## Shear modulus and density of crystals that contain tantalum

Using MACE-MPA-0 as implemented in MACE, the shear modulus and density of 9 crystals that contain tantalum were calculated. The results are shown below.

```
crystal,structure,shear modulus (GPa),density (g/cm³)
HfTa2WC4,R3m,198.4,14.3
TaVRuW,F-43m,95.0,14.0
HfTaNbN3,Cm,165.4,12.4
HfTa2NbC4,R3m,210.3,12.3
HfTa3P2C2,P3m1,96.6,12.1
Ta2NbC3,Ima2,56.6,10.9
Ta3Te4,P6_3/m,33.8,9.7
TaNb7P8,P2/m,59.3,6.9
TaP4,P4/mmm,68.5,6.0
```

Among these crystals, HfTa2WC4 has the highest density, at 14.3 g/cm³, and TaP4 the lowest, at 6.0 g/cm³. Where the shear modulus is higher, the density is mostly higher as well.

HfTa2NbC4 goes against this trend. Its shear modulus is higher than that of TaVRuW, 210.3 GPa against 95.0 GPa. Yet its density is lower, 12.3 g/cm³ against 14.0 g/cm³. Likewise, TaP4 has a higher shear modulus than Ta2NbC3 (68.5 GPa and 56.6 GPa), and yet the density of TaP4, 6.0 g/cm³, is lower than that of Ta2NbC3, 10.9 g/cm³. For the 3 crystals in the table that contain phosphorus, the mean density comes to 8.3 g/cm³. The remaining crystals have a mean of 12.3 g/cm³.